## Results for crystals of four elements: minimum optical phonon frequency and minimum direct gap

Calculations with PBEsol in ABINIT were carried out for 9 crystals of four elements, and the resulting minimum optical phonon frequency and minimum direct gap are collected below.

```json
[
  {"crystal": "K2GeSnO4", "structure": "C2", "min. optical phonon at Γ (cm⁻¹)": 41.05, "minimum direct gap (eV)": 2.67},
  {"crystal": "CdMoSiO6", "structure": "P312", "min. optical phonon at Γ (cm⁻¹)": -41.23, "minimum direct gap (eV)": 2.14},
  {"crystal": "K2TaNbO6", "structure": "P4/mmm", "min. optical phonon at Γ (cm⁻¹)": -166.66, "minimum direct gap (eV)": 1.98},
  {"crystal": "MgZn2Se2S", "structure": "I-4m2", "min. optical phonon at Γ (cm⁻¹)": 64.41, "minimum direct gap (eV)": 1.82},
  {"crystal": "Al2GaAsP2", "structure": "Cm", "min. optical phonon at Γ (cm⁻¹)": 94.77, "minimum direct gap (eV)": 1.57},
  {"crystal": "AlGa2AsP2", "structure": "I-4m2", "min. optical phonon at Γ (cm⁻¹)": 81.35, "minimum direct gap (eV)": 1.35},
  {"crystal": "AlBPN", "structure": "P3m1", "min. optical phonon at Γ (cm⁻¹)": 178.27, "minimum direct gap (eV)": 1.26},
  {"crystal": "Cs2InAgCl6", "structure": "Fm-3m", "min. optical phonon at Γ (cm⁻¹)": 34.49, "minimum direct gap (eV)": 0.78},
  {"crystal": "Y2ScAlN4", "structure": "Cmmm", "min. optical phonon at Γ (cm⁻¹)": -215.32, "minimum direct gap (eV)": 0.32}
]
```

The minimum optical phonon frequency and the minimum direct gap do not appear to be related in any clear way here. The 3 crystals that contain phosphorus have a mean minimum optical phonon frequency of 118.13 cm⁻¹, the others one of -47.21 cm⁻¹. Negative entries in the phonon frequency table stand for imaginary frequencies, which indicate that the structure is not stable in the form given.